## Table of calculated electron affinity and minimum direct gap for films that contain oxygen

The table below lists the electron affinity and minimum direct gap of 11 films that contain oxygen, calculated at the r2SCAN+rVV10 level with the unnamed code.

| crystal | crystal structure | film | electron affinity (eV) | minimum direct gap (eV) |
|---|---|---|---|---|
| SrW2O6(010) | C2/m | 8.8 Å | 4.23 | 2.00 |
| BiVO4(100) | P4/nbm | 11.2 Å | 5.32 | 2.00 |
| SiGeN2O(010) | Cm | 7.5 Å | 4.60 | 2.21 |
| Nb2O5(010) | Pmmn | 12.9 Å | 4.36 | 2.67 |
| CdO(001) | P4_2/mnm | 5.4 Å | 4.92 | 0.69 |
| WO3(100) | P4/ncc | 10.5 Å | 7.11 | 1.85 |
| CaSnO3(11-20) | R-3 | 8.3 Å | 3.86 | 2.67 |
| Ca2PtO4(100) | Pbam | 11.4 Å | 3.76 | 0.76 |
| MgZnO2(11-20) | R3m | 8.1 Å | 3.35 | 2.26 |
| NaCoO2(11-20) | R-3m | 10.1 Å | 3.16 | 0.53 |
| Ba3Lu2O6(101) | I4/mmm | 4.2 Å | 1.32 | 3.03 |

Among the crystals in the table, Ba3Lu2O6(101) has the largest minimum direct gap (3.03 eV), whereas NaCoO2(11-20) has the smallest (0.53 eV). The data do not reveal a clear dependence of the electron affinity on the minimum direct gap.